# Computed maximum zone-centre phonon frequency without LO shift and minimum optical phonon frequency for crystals of space group Pna2_1

Here are 7 crystals of space group Pna2_1. We calculated their maximum zone-centre phonon frequency without LO shift and minimum optical phonon frequency with r2SCAN, using the unnamed code. One column doesn't come from the calculations: the mean atomic mass. You get that from the formula.

\begin{tabular}{lrrr}
\hline
crystal & max. phonon at Γ, no LO shift (cm⁻¹) & min. optical phonon at Γ (cm⁻¹) & mean atomic mass (u) \\
\hline
CdP2 & 463.7 & 57.3 & 58 \\
NaInS2 & 346.3 & 51.1 & 50 \\
LiInS2 & 379.6 & 56.5 & 46 \\
NbSbO4 & 901.3 & 44.7 & 46 \\
TiZnO3 & 777.1 & 90.4 & 32 \\
ScAlN2 & 744.6 & 164.0 & 25 \\
MgSiN2 & 968.2 & 223.0 & 20 \\
\hline
\end{tabular}

For the minimum optical phonon frequency, the two ends are MgSiN2 at 223.0 cm⁻¹ and NbSbO4 at 44.7 cm⁻¹. Now compare the minimum optical phonon frequency with the mean atomic mass. A higher minimum optical phonon frequency mostly comes with a lower mean atomic mass. The trend isn't perfect. Compare CdP2 with NbSbO4. Minimum optical phonon frequency: 57.3 cm⁻¹ and 44.7 cm⁻¹. Mean atomic mass: 58 u and 46 u. So CdP2 has the higher minimum optical phonon frequency, but its mean atomic mass is higher.